## Maximum shift of a host atom and gap between filled and empty levels for a set of sulfur vacancies

The table below lists 10 sulfur vacancies with their maximum shift of a host atom and gap between filled and empty levels, all calculated with PBE in VASP 6.6.1.

| crystal | crystal structure | defect | max. shift of a host atom (Å) | gap between filled and empty levels (eV) |
|---|---|---|---|---|
| Cd4HgS5 | R3m | S vacancy (site 2 of 5), cell of 29 atoms | 1.5 | 1.35 |
| CdZnS2 | P3m1 | S vacancy (next to 1 Cd and 3 Zn), cell of 35 atoms | 0.9 | 1.43 |
| MgCd5Te3S3 | Pm | S vacancy (next to 4 Cd), cell of 23 atoms | 0.8 | 1.00 |
| Cd2HgSeS2 | P3m1 | S vacancy (next to 4 Cd), cell of 23 atoms | 0.7 | 0.54 |
| NaS | P-62m | S vacancy (site 2 of 2), cell of 35 atoms | 0.4 | 1.17 |
| Al4InCuS8 | R3m | S vacancy (next to 4 Al), cell of 27 atoms | 0.3 | 0.28 |
| Hf2P2S | P-3m1 | S vacancy, cell of 29 atoms | 0.3 | 0.00 |
| Li5CuSO2 | P4/mmm | S vacancy, cell of 35 atoms | 0.1 | 0.27 |
| NiS | P4_2/mmc | S vacancy, cell of 31 atoms | 0.1 | 0.00 |
| PbS | I4/mmm | S vacancy, +2.25% biaxial strain in the (001) plane, cell of 31 atoms | 0.0 | 0.00 |

The maximum shift of a host atom and the gap between filled and empty levels mostly move together here. A crystal with a larger maximum shift of a host atom usually also has a larger gap between filled and empty levels. The trend does not hold for the S vacancy in Hf2P2S and the S vacancy in Li5CuSO2. The maximum shift of a host atom is 0.3 Å for the S vacancy in Hf2P2S and 0.1 Å for the S vacancy in Li5CuSO2, while the gap between filled and empty levels is 0.00 eV for the S vacancy in Hf2P2S, which is smaller than the 0.27 eV of the S vacancy in Li5CuSO2.